Band gap, density and mean nearest-neighbour distance across crystals that contain magnesium

What follows is a table of 15 crystals that contain magnesium. The band gap, density and mean nearest-neighbour distance in it were calculated at the rSCAN level with VASP 6.6.1. The mean atomic mass isn't a calculated result. It follows directly from the chemical formula.

| crystal | structure | band gap (eV) | mean atomic mass (u) | density (g/cm³) | mean nearest-neighbour distance (Å) |
|---|---|---|---|---|---|
| MgSiN2 | R3m | 2.15 | 20.1 | 3.1 | 1.776 |
| MgAl2O4 | spinel | 6.25 | 20.3 | 3.6 | 1.916 |
| MgF2 | rutile | 8.09 | 20.8 | 3.2 | 1.967 |
| MgBe2P2 | P-3m1 | 1.02 | 20.9 | 2.4 | 2.295 |
| Mg3ZnO4 | Pmmm | 3.78 | 25.3 | 4.5 | 2.095 |
| Mg2Si | antifluorite | 0.42 | 25.6 | 2.0 | 2.737 |
| Mg2Ge | antifluorite | 0.40 | 40.4 | 3.1 | 2.755 |
| Mg3Sn | Cu3Au type | 0.00 | 47.9 | 3.6 | 3.149 |
| MgScZn2 | Heusler | 0.00 | 50.0 | 4.8 | 2.828 |
| MgTa2O6 | C2/m | 4.93 | 53.6 | 7.2 | 1.882 |
| Mg2Cd2SeS3 | Amm2 | 2.14 | 56.1 | 3.8 | 2.491 |
| Mg4Ag3Au | Im-3m | 0.00 | 77.2 | 7.2 | 2.847 |
| Mg4PbBi2P2 | P4/mmm | 0.00 | 87.1 | 5.2 | 2.700 |
| MgCdAg2 | Heusler | 0.00 | 88.1 | 8.0 | 2.875 |
| MgTl2C2 | P-3m1 | 0.00 | 91.4 | 9.0 | 2.363 |

Although MgSiN2 and Mg2Cd2SeS3 nearly match in band gap (2.15 eV, 2.14 eV), their mean nearest-neighbour distance values of 1.776 Å and 2.491 Å are clearly apart. As a rough rule, crystals with a larger band gap here tend to have a smaller mean nearest-neighbour distance, though not in every case. Mg2Ge and MgTl2C2 go against the trend. The band gap is larger for Mg2Ge (0.40 eV versus 0.00 eV), but the mean nearest-neighbour distance of Mg2Ge (2.755 Å) is larger than that of MgTl2C2 (2.363 Å). Among the 3 crystals that contain oxygen, the mean band gap is 4.99 eV. The remaining crystals give 1.19 eV.